Density, volume per atom, longitudinal speed of sound and Young's modulus for crystals of four elements

This table holds calculated density, volume per atom, longitudinal speed of sound and Young's modulus for 12 crystals of four elements. The calculations used PET-OMat-S as implemented in UPET.

\begin{tabular}{lrrrrr}
\hline
crystal & structure & density (g/cm³) & volume per atom (Å³) & longitudinal speed of sound (km/s) & Young's modulus (GPa) \\
\hline
TaNbVC3 & P3m1 & 9.4 & 10.590 & 7.5 & 454.4 \\
HfSi3Ge2N8 & Cm & 6.2 & 9.948 & 8.3 & 383.5 \\
Ti2RuC2N & P-3m1 & 6.6 & 9.914 & 8.2 & 320.8 \\
TiTaIrMo & F-43m & 13.5 & 15.893 & 5.2 & 276.9 \\
Hf2SiPbO8 & Imm2 & 8.4 & 11.930 & 5.9 & 199.8 \\
GaInBN3 & Imm2 & 6.1 & 10.736 & 6.8 & 190.3 \\
MnFe2Ni5Pd4 & Pmm2 & 9.6 & 12.791 & 5.0 & 189.8 \\
Ti2Al6CuPt3 & Cmmm & 8.4 & 14.912 & 5.0 & 138.9 \\
CaFe4HgO8 & R3m & 5.6 & 12.532 & 5.8 & 132.8 \\
Ga2In2SbAs3 & Pm & 5.3 & 28.205 & 4.0 & 69.5 \\
Hg8Te3Se4S & P3m1 & 7.4 & 32.604 & 2.7 & 35.2 \\
K3BaSe2Cl & P4/mmm & 2.6 & 40.290 & 3.2 & 18.2 \\
\hline
\end{tabular}

Range of the Young's modulus: from 18.2 GPa for K3BaSe2Cl to 454.4 GPa for TaNbVC3. In most cases, the longitudinal speed of sound is higher where the Young's modulus is higher.

One case against the trend: for TiTaIrMo the Young's modulus is 276.9 GPa and the longitudinal speed of sound is 5.2 km/s, for GaInBN3 the Young's modulus is 190.3 GPa and the longitudinal speed of sound is 6.8 km/s. The higher Young's modulus here comes with the lower longitudinal speed of sound. Averaged over the 3 crystals that contain nitrogen, the Young's modulus is 298.2 GPa. Averaged over the others, it is 168.4 GPa.